### Calculated minimum optical phonon frequency, Poisson's ratio and elastic constant C13 of crystals that contain antimony

Calculations with PET-OMAD-S+D3(BJ) in UPET provided the minimum optical phonon frequency, Poisson's ratio and elastic constant C13 of the 12 crystals that contain antimony in the table.

| crystal | structure | min. optical phonon at Γ (cm⁻¹) | Poisson's ratio | C13 (GPa) |
|---|---|---|---|---|
| B5SbAs2P2 | I-4m2 | 109.0 | 0.2003 | 83.6 |
| Al2BSbAs2 | I-4m2 | 62.6 | 0.2931 | 58.7 |
| Ga4SbAs2P | P-42m | 64.3 | 0.2673 | 51.8 |
| Al2InSbAs2 | I-4m2 | 56.9 | 0.2975 | 49.2 |
| In4SbAs2P | P-42m | 42.9 | 0.3143 | 47.1 |
| Ga4InSb3As2 | I-4m2 | 29.8 | 0.3048 | 45.3 |
| Sb2Se3 | R-3m | 55.4 | 0.2974 | 38.5 |
| Al2SbAs | P3m1 | 38.0 | 0.2965 | 36.0 |
| ScSbSe3 | R3m | 56.9 | 0.2489 | 30.0 |
| AlGa4Sb5 | R3m | 30.4 | 0.2880 | 29.8 |
| Ga2InSb3 | P3m1 | 29.9 | 0.3007 | 29.0 |
| In5BiSb4 | R3m | 22.4 | 0.2986 | 24.0 |

With 0.3143, the Poisson's ratio of In4SbAs2P is the highest in the set. With 0.2003, that of B5SbAs2P2 is the lowest. In general, the minimum optical phonon frequency is lower where the Poisson's ratio is higher.

Compared with AlGa4Sb5, Al2InSbAs2 has a higher Poisson's ratio (0.2975 against 0.2880) and nevertheless a higher minimum optical phonon frequency (56.9 cm⁻¹ against 30.4 cm⁻¹). The 5 crystals that contain indium have a mean Poisson's ratio of 0.3032, compared with 0.2702 for the others.